Crystals of space group P4/mmm: Fermi velocity, elastic constant C12 and volume per atom

Calculated values (PBE, SIESTA) of the Fermi velocity, elastic constant C12 and volume per atom for 10 crystals of space group P4/mmm follow.

| crystal | mean Fermi velocity (×10⁵ m/s) | C12 (GPa) | volume per atom (Å³) |
|---|---|---|---|
| MoSeO2 | 4.62 | 34.72 | 18.363 |
| TaCo2Ru | 3.12 | 233.48 | 13.014 |
| NbCoRu2 | 3.65 | 202.58 | 13.935 |
| HfNbC2 | 6.94 | 169.98 | 11.907 |
| HfTaC2 | 7.93 | 182.48 | 11.825 |
| Au2BrCl | 2.25 | 56.08 | 21.414 |
| ZnCuO2 | 5.90 | 216.68 | 10.366 |
| CoRu2W | 3.82 | 210.34 | 13.539 |
| NaPbO2 | 6.95 | 61.99 | 14.560 |
| CdHgS2 | 4.42 | 55.82 | 21.371 |

Of all entries, TaCo2Ru has the highest elastic constant C12, at 233.48 GPa, and MoSeO2 the lowest, at 34.72 GPa. Crystals with a higher elastic constant C12 mostly have a smaller volume per atom. The tendency fails for TaCo2Ru and HfTaC2. Although TaCo2Ru has the higher elastic constant C12 (233.48 GPa against 182.48 GPa), its volume per atom is larger (13.014 Å³ against 11.825 Å³).